### Mean nearest-neighbour distance and surface energy calculated for films with (010) faces that contain phosphorus

The following table gathers 10 films with (010) faces that contain phosphorus. For each of them, the mean nearest-neighbour distance and surface energy were obtained by calculation with SevenNet-0 in SevenNet 0.13.0.

| crystal | crystal structure | film | mean nearest-neighbour distance (Å) | surface energy (J/m²) |
|---|---|---|---|---|
| Si2P2S(010) | Cmc2_1 | 6.3 Å | 2.2017 | 0.2 |
| In3Sb2P(010) | Imm2 | 13.4 Å | 2.6824 | 0.3 |
| Ga4InSb4P(010) | Cm | 6.4 Å | 2.5635 | 0.4 |
| Al3GaAs3P(010) | Cm | 4.0 Å | 2.3824 | 0.5 |
| Al4SbAs2P(010) | Cm | 8.1 Å | 2.4167 | 0.5 |
| AlGaAsP(010) | Cm | 5.9 Å | 2.3732 | 0.7 |
| Nb2AsP(010) | Pc | 4.8 Å | 2.5481 | 1.3 |
| TaNbAsP(010) | Imm2 | 3.4 Å | 2.5033 | 1.5 |
| Ta2AsP(010) | Imm2 | 5.1 Å | 2.5370 | 1.9 |
| NbMnP(010) | Pnma | 7.1 Å | 2.3832 | 2.1 |

The largest mean nearest-neighbour distance in the table belongs to In3Sb2P(010) (2.6824 Å), the smallest to Si2P2S(010) (2.2017 Å). One looks in vain here for a clear link between the surface energy and the mean nearest-neighbour distance.